# Results for crystals of four elements: Young's modulus and volume per atom

What follows is a table of 13 crystals of four elements together with their Young's modulus and volume per atom, each value calculated with PET-OMat-S in UPET.

```
crystal             Young's modulus (GPa)  volume per atom (Å³)
CrW3CN3 (Pm)                        412.6                 9.969
MnCo2RuSi2 (P-3m1)                  246.9                11.730
VNiSiGe (Pmn2_1)                    116.8                13.015
SrCaCo2O4 (P4/mmm)                  137.1                13.123
Nb4BP2N (P-3m1)                     262.8                13.974
Ta3Nb3P4N2 (P1)                     280.1                14.481
ZrTiCrC (P-6m2)                     147.1                14.520
Mg2ZnNiSn2 (R3m)                     72.8                20.613
Pd2Sb2PCl (P2_1)                     54.5                21.060
AlGa5As3P3 (Pmm2)                   107.5                22.247
Y4MgScIr2 (R-3m)                     62.8                22.693
Al2GaIn5Te8 (C2)                     29.7                32.553
Tl2BiSbTe4 (C2/m)                    33.3                35.863
```

The largest volume per atom in this set belongs to Tl2BiSbTe4 (35.863 Å³), and the smallest volume per atom belongs to CrW3CN3 (9.969 Å³). In general, a higher Young's modulus goes along with a smaller volume per atom in these crystals, with some exceptions. Not every pair fits the tendency. The Young's modulus of Ta3Nb3P4N2 (280.1 GPa) is higher than that of VNiSiGe (116.8 GPa), but the volume per atom of Ta3Nb3P4N2, 14.481 Å³, is larger than the 13.015 Å³ found for VNiSiGe. Averaged over the 3 crystals that contain nitrogen, the volume per atom is 12.808 Å³. For the rest of the table the mean is 20.742 Å³. Calculations of this kind do not show whether all of these crystals can be made, and some of them exist only on paper.